This table lists the elastic constant C12, minimum optical phonon frequency and elastic constant C33 of 10 crystals of space group R3m, which I calculated with PBE in the unnamed code.

```
crystal,C12 (GPa),min. optical phonon at Γ (cm⁻¹),C33 (GPa)
Li4CuAgSb2,29.6,45.09,120.43
Mg2Zn3Te3Se2,29.6,30.30,79.83
Ga2SbAs,29.7,49.72,108.67
Al2Ga2SbAs3,36.0,42.78,120.99
MgBe3Te2S2,39.7,56.49,129.89
Al2GaIn2P5,43.6,44.15,143.45
Al2Ga3AsP4,44.8,50.12,156.40
TaAlWC,98.8,120.71,341.69
SiC,105.2,162.83,531.94
TiZnCO,132.2,136.68,66.54
```

Most crystals with a higher minimum optical phonon frequency also come out with a higher elastic constant C12. Against this tendency, the elastic constant C12 of Li4CuAgSb2 (29.6 GPa) is lower than that of Al2Ga2SbAs3 (36.0 GPa), although Li4CuAgSb2 has a higher minimum optical phonon frequency (45.09 cm⁻¹ against 42.78 cm⁻¹).